## The net spin moment per atom, degree of spin polarisation near the Fermi level and density of crystals of four elements

The table below lists the net spin moment per atom, degree of spin polarisation near the Fermi level and density of 7 crystals of four elements, calculated with PBEsol in VASP.

| crystal | structure | net moment per atom (μB) | degree of spin polarisation (%) | density (g/cm³) |
|---|---|---|---|---|
| Zr2TiMoN4 | P3m1 | 0.033 | 2 | 7.3 |
| CuWPb2O6 | I4/m | 0.077 | 44 | 10.0 |
| CoCuAgBi | P3m1 | 0.244 | 36 | 10.4 |
| Sr2ScRuO6 | C2/m | 0.282 | 41 | 5.5 |
| NaFeBi2O6 | R3 | 0.489 | 69 | 7.3 |
| MnFeBi2O6 | R-3 | 0.700 | 98 | 9.0 |
| CrInCoCu | P4mm | 1.015 | 7 | 8.7 |

The highest density in the table belongs to CoCuAgBi (10.4 g/cm³), the lowest to Sr2ScRuO6 (5.5 g/cm³). The density and the degree of spin polarisation near the Fermi level show no clear relation in this table. Splitting the table by whether the crystals contain copper gives a mean density of 9.7 g/cm³ for those 3 and 7.3 g/cm³ for the rest.